This table holds calculated band gap, mean nearest-neighbour distance, ionisation energy and electron affinity for 13 films that contain oxygen. The calculations used HSE06 and were run in the unnamed code.

```
crystal            crystal structure    film  band gap (eV)  mean nearest-neighbour distance (Å)  ionisation energy (eV)  electron affinity (eV)
ZnMoO4(001)                     P2/c   7.3 Å          3.847                                1.798                     8.6                    4.73
BiVO4(100)                  I4_1/amd   3.7 Å          4.706                                1.780                     8.2                    3.52
ScTaO4(110)                     P2/c   3.7 Å          5.326                                1.937                     7.9                    2.60
In2O3(11-20)                    R-3c   8.3 Å          2.092                                2.084                     7.5                    5.44
Mn2As2O7(110)                   C2/m   5.2 Å          3.694                                1.754                     7.5                    3.83
Ag2SO3(001)                   P2_1/c   9.4 Å          3.793                                1.763                     6.7                    2.89
Ti3Pb2O8(110)                   C2/m  10.6 Å          3.830                                1.928                     6.2                    2.37
K2Ge2Pb2O7(10-10)                P-3  15.0 Å          3.802                                1.963                     5.6                    1.80
Bi2SO2(001)                     Pnnm   5.7 Å          0.978                                2.234                     5.4                    4.45
Sr2SnO4(110)                    Cmce   5.2 Å          3.630                                2.112                     5.3                    1.70
Sr2ZnCu2S2O2(100)             I4/mmm   7.9 Å          1.887                                2.238                     4.7                    2.85
Li2O(311)               antifluorite   5.5 Å          3.436                                1.765                     4.5                    1.10
Sr3SiO(100)                     Pnma   7.1 Å          0.495                                2.591                     2.1                    1.60
```

In most cases, the crystal with the higher ionisation energy also has the larger electron affinity. ScTaO4(110) and Bi2SO2(001) go against this tendency. ScTaO4(110) has the higher ionisation energy of the two (7.9 eV against 5.4 eV). Yet its electron affinity is smaller: 2.60 eV against 4.45 eV. The largest electron affinity is found for In2O3(11-20), with 5.44 eV. The smallest is found for Li2O(311), with 1.10 eV.